## Work function and density of states near the Fermi level across films that contain nickel

This table lists 6 films that contain nickel. For each one it gives the work function and density of states near the Fermi level. All values were calculated with PBEsol in GPAW. Before these runs, the structures had already been relaxed, using PBE.

```
crystal	crystal structure	film	work function (eV)	DOS within 0.2 eV of the Fermi level (states/eV per atom)
SrNi2Ge2(100)	I4/mmm	4.2 Å	3.717	0.6
TiNi4Si2Ge(001)	–	12 Å, Ti at the surface	3.906	0.7
NiSb2(010)	Pnnm	15.9 Å	4.525	0.5
KNiS2(001)	C2/c	10.2 Å	4.838	0.8
Co2NiSiGe(11-20)	P-6m2	7.6 Å	4.871	1.1
Ni3Pt(111)	–	8 Å, Pt at the surface	5.318	1.7
```

Which crystal has the highest density of states near the Fermi level? That's Ni3Pt(111), at 1.7 states/eV per atom. The lowest belongs to NiSb2(010), at 0.5 states/eV per atom. Now compare the work function with the density of states near the Fermi level. A larger work function mostly comes with a higher density of states near the Fermi level. Here's an exception. The work function of NiSb2(010), 4.525 eV, is larger than the 3.717 eV of SrNi2Ge2(100). Even so, the density of states near the Fermi level of NiSb2(010) is lower: 0.5 states/eV per atom, where SrNi2Ge2(100) has 0.6 states/eV per atom.